## Longitudinal speed of sound and shear modulus of crystals that contain lead

This report covers 12 crystals that contain lead. Their longitudinal speed of sound and shear modulus were obtained from SevenNet-l3i5 calculations carried out with SevenNet 0.13.0.

```
crystal      structure  longitudinal speed of sound (km/s)  shear modulus (GPa)
GePb          wurtzite                                 2.4                 4.13
Mg3PbTe2Se2         Pm                                 3.0                 5.76
ZnPb5Se2S4        C2/m                                 2.4                14.55
Fe2SnPb3          Fmm2                                 3.0                15.67
CdPb5Se2S4        C2/m                                 3.2                20.69
SnPbTe2         P4/mmm                                 3.1                21.83
Pb4SeS3           P2/c                                 3.3                23.53
Pb7Se2S5          C2/m                                 3.3                23.60
TiSnPb2O6         Amm2                                 3.7                28.50
Pb2Sb3AsO12       P312                                 4.8                42.61
SiGe2PbO8           P2                                 6.1                65.22
ZrSnPb2O6       P4/mmm                                 5.5                74.01
```

Crystals with a higher longitudinal speed of sound tend to have a higher shear modulus as well, though this is not a strict rule. An example that breaks the trend is Mg3PbTe2Se2, which has a higher longitudinal speed of sound than ZnPb5Se2S4 (3.0 km/s and 2.4 km/s) but a shear modulus that is lower (5.76 GPa and 14.55 GPa). The shear modulus spans the range from 4.13 GPa for GePb to 74.01 GPa for ZrSnPb2O6.